Calculations with CHGNet 0.3.0 in the chgnet package gave the volume per atom and density of 12 crystals that contain scandium, which are listed in the table. The mean atomic mass in the table was not a calculated result but followed from the formula.

```
crystal      structure  mean atomic mass (u)  volume per atom (Å³)  density (g/cm³)
ScZn2Al3O8        R-3m                    27                  10.4              4.4
Sc3AlN4           Cmmm                    27                  10.7              4.2
ScGaO3             R3c                    33                  11.0              4.9
ScGaO3             R32                    33                  11.0              4.9
ScTaO4            P2_1                    48                  11.2              7.1
ScTiAlBiO6          R3                    42                  11.8              6.0
ScBiO3            Pnma                    60                  13.4              7.5
LaLuSc2O6        P-3m1                    50                  14.4              5.8
La2LuScO6           Pm                    59                  14.8              6.7
ScRu         CsCl type                    73                  16.6              7.3
ScAl3       Cu3Au type                    31                  17.4              3.0
ScGa3       Cu3Au type                    64                  17.6              6.0
```

The density was highest for ScBiO3, with 7.5 g/cm³, and lowest for ScAl3, with 3.0 g/cm³. Where the density was higher, the mean atomic mass was usually higher too. ScTaO4 and ScGa3 went against this tendency. ScTaO4 had the higher density (7.1 g/cm³ against 6.0 g/cm³), yet its mean atomic mass (48 u) was lower than that of ScGa3 (64 u). The volume per atom was 17.6 Å³ for ScGa3 and 11.2 Å³ for ScTaO4. Because density equals the mean atomic mass divided by the volume per atom, this difference made ScGa3 the less dense crystal despite its heavier atoms. Not all of these crystals are necessarily obtainable in practice, and some are purely hypothetical. Calculations of this kind did not settle that question.